## Minimum direct gap, electron affinity and ionisation energy for a set of films with (110) faces that contain silicon

For 20 films with (110) faces that contain silicon, minimum direct gap, electron affinity and ionisation energy were computed with VASP at the r2SCAN level and are collected below. Before the present calculations, each structure was relaxed with PBE.

| crystal | crystal structure | film | minimum direct gap (eV) | electron affinity (eV) | ionisation energy (eV) |
|---|---|---|---|---|---|
| SiCO4(110) | C222_1 | 4.5 Å | 7.265 | 1.9 | 9.01 |
| K2SiF6(110) | Fm-3m | 8.8 Å | 7.712 | 1.1 | 8.79 |
| SiGeO4(110) | C222_1 | 15.2 Å | 4.804 | 3.9 | 8.66 |
| SiO2(110) | I-42d | 12.5 Å | 4.279 | 4.3 | 8.53 |
| SnSiO4(110) | I4_1/amd | 11.6 Å | 2.310 | 6.0 | 8.31 |
| Si4SO7(110) | – | 12 Å, S at the surface | 3.589 | 3.9 | 7.42 |
| SiS2(110) | – | 14 Å, S at the surface | 2.839 | 4.3 | 7.06 |
| Si4SeO7(110) | – | 12 Å, Se at the surface | 3.169 | 3.7 | 6.87 |
| K2SiHF5(110) | – | 12 Å, H at the surface | 5.651 | 0.5 | 6.19 |
| Si7Te2S12(110) | – | 14 Å, Te at the surface | 1.943 | 4.2 | 6.05 |
| Si5Te2S8(110) | – | 10 Å, Te at the surface | 1.937 | 4.2 | 6.04 |
| HfSiO4(110) | F-43m | 11.7 Å | 1.154 | 4.5 | 5.63 |
| MgSiN2(110) | I-42d | 9.8 Å | 3.232 | 2.5 | 5.53 |
| CdSiAs2(110) | I-42d | 8.5 Å | 1.034 | 4.3 | 5.33 |
| SiC(110) | zinc blende | 12.4 Å, H-capped | 2.197 | 3.1 | 5.26 |
| GeSiC2(110) | I-42d | 11.1 Å, H-capped | 2.401 | 2.6 | 4.97 |
| Si(110) | diamond | 15.5 Å, H-capped | 1.117 | 3.7 | 4.81 |
| SiGe(110) | zinc blende | 15.8 Å, H-capped | 1.150 | 3.5 | 4.61 |
| K2SiBrF5(110) | – | 12 Å, Br at the surface | 2.281 | 2.0 | 4.31 |
| TiNiSi(110) | half-Heusler | 3.9 Å | 0.339 | 4.0 | 4.16 |

A higher ionisation energy mostly goes with a larger minimum direct gap, though not in every case. An exception is Si5Te2S8(110), whose ionisation energy of 6.04 eV exceeds that of GeSiC2(110) (4.97 eV), yet whose minimum direct gap (1.937 eV) is smaller than that of GeSiC2(110) (2.401 eV). The trend is also broken by CdSiAs2(110), whose ionisation energy (5.33 eV) is higher than that of K2SiBrF5(110) (4.31 eV) but whose minimum direct gap (1.034 eV) is smaller than the 2.281 eV found for K2SiBrF5(110). A mean minimum direct gap of 5.215 eV is found for the 3 crystals that contain fluorine. The remaining crystals average 2.633 eV. With 7.712 eV, the minimum direct gap of K2SiF6(110) is the largest in the set. At the other end, TiNiSi(110) has 0.339 eV.